## Computed effective electron mass, effective hole mass, mean nearest-neighbour distance and in-plane Young's modulus of sheets that contain tin

Calculations with PBE in the unnamed code gave the effective electron mass, effective hole mass, mean nearest-neighbour distance and in-plane Young's modulus shown here. The table contains 6 sheets that contain tin.

```
crystal     electron mass (mₑ)  hole mass (mₑ)  mean nearest-neighbour distance (Å)  in-plane Young's modulus (N/m)
Cd5SnO6                    0.7             3.7                               2.1988                           28.17
SnPb5O6                    0.5             6.6                               2.2921                           17.49
Sr5SnO6                    1.4             2.5                               2.3190                           28.69
SiSn3Se4S4                 0.3             0.5                               2.5150                           65.38
SnSeS                      0.4             0.4                               2.6504                           59.63
Sn2SeS                     0.2             0.3                               2.6589                           25.84
```

Among these crystals, the effective electron mass is largest for Sr5SnO6 (1.4 mₑ). It is smallest for Sn2SeS (0.2 mₑ). As a rule, a larger effective electron mass comes with a smaller mean nearest-neighbour distance. The trend is clear but not strict. Against the trend, the mean nearest-neighbour distance of Sr5SnO6 is larger than that of Cd5SnO6, at 2.3190 Å against 2.1988 Å. This holds although the effective electron mass of Sr5SnO6 is larger, at 1.4 mₑ against 0.7 mₑ. The 3 crystals that contain sulfur have a mean effective electron mass of 0.3 mₑ. The other crystals have a mean of 0.9 mₑ.